### Crystals of space group P4/mbm compared by electronic permittivity, density and lattice parameter a

This entry covers 12 crystals of space group P4/mbm. Their electronic permittivity, density and lattice parameter a were calculated with PBE, using VASP.

| crystal | electronic relative permittivity | density (g/cm³) | a (Å) |
|---|---|---|---|
| TaAgO3 | 6.854 | 8.95 | 5.59 |
| Sr2HfSnO6 | 4.331 | 6.83 | 5.78 |
| NaTaO3 | 5.281 | 6.82 | 5.55 |
| Sr2ZrSnO6 | 4.453 | 5.71 | 5.80 |
| Sr2TiSnO6 | 5.167 | 5.61 | 5.65 |
| RbTlF4 | 2.451 | 4.97 | 5.96 |
| RbBF4 | 2.317 | 3.72 | 5.41 |
| RbScF4 | 2.189 | 3.20 | 5.61 |
| KSrBr3 | 2.724 | 3.05 | 8.16 |
| K3TiF7 | 2.158 | 2.65 | 8.04 |
| Na2HCl | 2.825 | 1.81 | 6.72 |
| Li2HCl | 3.265 | 1.50 | 6.07 |

The electronic permittivity ranges from 2.158 for K3TiF7 to 6.854 for TaAgO3. The electronic permittivity and the density tend to rise together. Some crystals do not follow this. Compare Li2HCl with RbBF4. The electronic permittivity of Li2HCl is higher, at 3.265 versus 2.317. Its density, at 1.50 g/cm³ versus 3.72 g/cm³, is lower all the same. One more exception comes from Na2HCl and RbScF4. Although the electronic permittivity of Na2HCl is higher at 2.825, compared with 2.189 for RbScF4, the density of Na2HCl is lower at 1.81 g/cm³, compared with 3.20 g/cm³ for RbScF4.